# Computed degree of spin polarisation near the Fermi level, density and mean nearest-neighbour distance across crystals of space group P4/mmm

The table lists the degree of spin polarisation near the Fermi level, density and mean nearest-neighbour distance of 9 crystals of space group P4/mmm, calculated with PBEsol in VASP 6.6.1. The column for mean atomic mass is derived from the formula, not from the calculations.

```
crystal,mean atomic mass (u),degree of spin polarisation (%),density (g/cm³),mean nearest-neighbour distance (Å)
Co5NiRu2,69,28.78,10.4,2.460
Y2CoAg,86,2.05,7.0,2.928
Mn6NiIr,73,3.76,11.1,2.446
LaV2PbO5,59,46.81,7.8,2.096
NiPt2W,158,4.04,18.7,2.700
ErIn5Rh,121,78.86,9.0,2.860
MnCo,57,27.53,9.4,2.413
Ba2FeHgO4,74,22.99,6.8,2.229
Co2Cu2N,52,81.41,8.2,2.010
```

A larger mean nearest-neighbour distance generally goes with a higher mean atomic mass, although not in every case. The tendency does not hold for Co5NiRu2 and Ba2FeHgO4. Although Co5NiRu2 has a larger mean nearest-neighbour distance, 2.460 Å compared with 2.229 Å, its mean atomic mass of 69 u is lower than the 74 u of Ba2FeHgO4. Y2CoAg and NiPt2W likewise run against the tendency. With 2.928 Å, Y2CoAg has a larger mean nearest-neighbour distance than NiPt2W, which has 2.700 Å. Nevertheless, the mean atomic mass of Y2CoAg is lower: 86 u versus 158 u. Y2CoAg shows the largest mean nearest-neighbour distance, 2.928 Å. At the other end, Co2Cu2N has the smallest mean nearest-neighbour distance, 2.010 Å.